## Crystals of two elements: net spin moment per atom and volume per atom

For 9 crystals of two elements, rVV10 calculations in VASP 6.6.1 yield the net spin moment per atom and volume per atom shown in the table. The formula alone sets the mean atomic mass, so this column is not a calculated result.

```
crystal         mean atomic mass (u)  net moment per atom (μB)  volume per atom (Å³)
FeNi (WC type)                    57                       1.6                 11.44
FePt2 (P-3m1)                    149                       1.2                 15.19
VCl2 (C2/m)                       41                       0.0                 20.97
VCl3 (R-3)                        39                       0.0                 22.26
NiCl2 (P4/mmm)                    43                       0.4                 23.56
CrBr3 (R-3)                       73                       0.8                 26.85
MnCl2 (P4/mmm)                    42                       1.6                 28.08
MnI2 (C2/m)                      103                       0.0                 33.74
CrI3 (R-3)                       108                       0.8                 34.39
```

The volume per atom ranges from 11.44 Å³ for FeNi up to 34.39 Å³ for CrI3. Across the table, the mean atomic mass and the volume per atom vary without a clear connection.